Calculated volume per atom and band gap of crystals of space group Fddd

We calculated the volume per atom and band gap of 16 crystals of space group Fddd with r2SCAN. The runs were done in VASP. The table shows the results.

| crystal | volume per atom (Å³) | band gap (eV) |
|---|---|---|
| Co2B | 8.598 | 0.0 |
| Na2SO4 | 12.343 | 6.0 |
| RbC8 | 13.330 | 0.0 |
| SiO2 | 13.655 | 6.4 |
| BiOF | 15.606 | 3.4 |
| TiGe2 | 15.815 | 0.0 |
| Mo | 15.976 | 0.0 |
| ZrSi2 | 16.586 | 0.0 |
| Ti | 17.257 | 0.0 |
| K2LiVS4 | 25.894 | 1.8 |
| K2VAgS4 | 26.250 | 1.5 |
| Rb2Pd3Se4 | 27.419 | 1.1 |
| K2TaAgS4 | 28.062 | 2.8 |
| K2AgSbS4 | 28.979 | 1.9 |
| Rb2Pd3Te4 | 32.122 | 0.6 |
| Cs2TaAgS4 | 33.301 | 2.9 |

The band gap and the volume per atom show no clear relation in this table. The largest value of the volume per atom is 33.301 Å³, for Cs2TaAgS4. The smallest is 8.598 Å³, for Co2B.